**Point defects in crystals that contain nitrogen: maximum shift of a host atom and density of states near the Fermi level**

For 10 point defects in crystals that contain nitrogen, we worked out the maximum shift of a host atom and density of states near the Fermi level. The method was PBEsol, and the program was VASP. The table shows the values.

<table>
<tr><th>crystal</th><th>crystal structure</th><th>defect</th><th>max. shift of a host atom (Å)</th><th>DOS within 0.4 eV of the Fermi level (states/eV per atom)</th></tr>
<tr><td>Ta3WN4</td><td>P-6m2</td><td>Ta-on-W antisite, cell of 32 atoms</td><td>0.01</td><td>0.217</td></tr>
<tr><td>Hf4TiN5</td><td>C2/m</td><td>Hf vacancy (site 2 of 2), cell of 29 atoms</td><td>0.14</td><td>0.256</td></tr>
<tr><td>Zr2Ti3N5</td><td>C2/m</td><td>Ti-on-Zr antisite, cell of 30 atoms</td><td>0.06</td><td>0.410</td></tr>
<tr><td>Ti4CN3</td><td>R-3m</td><td>N vacancy (site 1 of 2), cell of 31 atoms</td><td>0.07</td><td>0.358</td></tr>
<tr><td>ZrHfN2</td><td>P-6m2</td><td>Zr-on-Hf antisite, cell of 36 atoms</td><td>0.02</td><td>0.249</td></tr>
<tr><td>ScN</td><td>rock salt</td><td>N interstitial, cell of 55 atoms</td><td>0.61</td><td>0.086</td></tr>
<tr><td>ZrTiN2</td><td>R-3m</td><td>Ti vacancy, cell of 27 atoms</td><td>0.12</td><td>0.282</td></tr>
<tr><td>HfN</td><td>rock salt</td><td>H interstitial, cell of 33 atoms</td><td>0.13</td><td>0.278</td></tr>
<tr><td>Ta3Nb2CN4</td><td>P3m1</td><td>C vacancy, cell of 39 atoms</td><td>0.03</td><td>0.256</td></tr>
<tr><td>Ti2CN</td><td>Pmmn</td><td>N-on-C antisite, cell of 32 atoms</td><td>0.02</td><td>0.305</td></tr>
</table>

Of all the crystals, the N interstitial in ScN has the largest maximum shift of a host atom (0.61 Å). The Ta-on-W antisite in Ta3WN4 has the smallest maximum shift of a host atom (0.01 Å). The density of states near the Fermi level does not tell us much about the maximum shift of a host atom in this table. There is no clear pattern.